We calculated the surface energy and density of states near the Fermi level for 8 films with (11-20) faces that contain phosphorus with PBE in SIESTA, and the results are listed below.

\begin{tabular}{lrrrr}
\hline
crystal & crystal structure & film & surface energy (J/m²) & DOS within 0.2 eV of the Fermi level (states/eV per atom) \\
\hline
Nb2BP(11-20) & P6\_3/mmc & 6.7 Å & 2.89 & 0.6 \\
MoP(11-20) & WC type & 6.5 Å & 2.38 & 0.8 \\
MoPH(11-20) & P-6m2 & 7.6 Å & 1.61 & 0.4 \\
YInP2(11-20) & R-3m & 6.0 Å & 1.02 & 0.6 \\
Ca2P(11-20) & R-3m & 18.7 Å & 0.70 & 0.5 \\
ZnSiP2(11-20) & R3m & 5.7 Å & 0.69 & 0.4 \\
InSb2P3(11-20) & P-6m2 & 4.7 Å & 0.29 & 0.5 \\
InBP2(11-20) & P3m1 & 5.4 Å & 0.24 & 0.3 \\
\hline
\end{tabular}

There is a tendency here: a higher surface energy usually goes along with a higher density of states near the Fermi level. The trend is not followed by MoPH(11-20) and Ca2P(11-20). The surface energy of MoPH(11-20) is higher (1.61 J/m², against 0.70 J/m² for Ca2P(11-20)), while the density of states near the Fermi level of MoPH(11-20), at 0.4 states/eV per atom, is lower than the 0.5 states/eV per atom of Ca2P(11-20).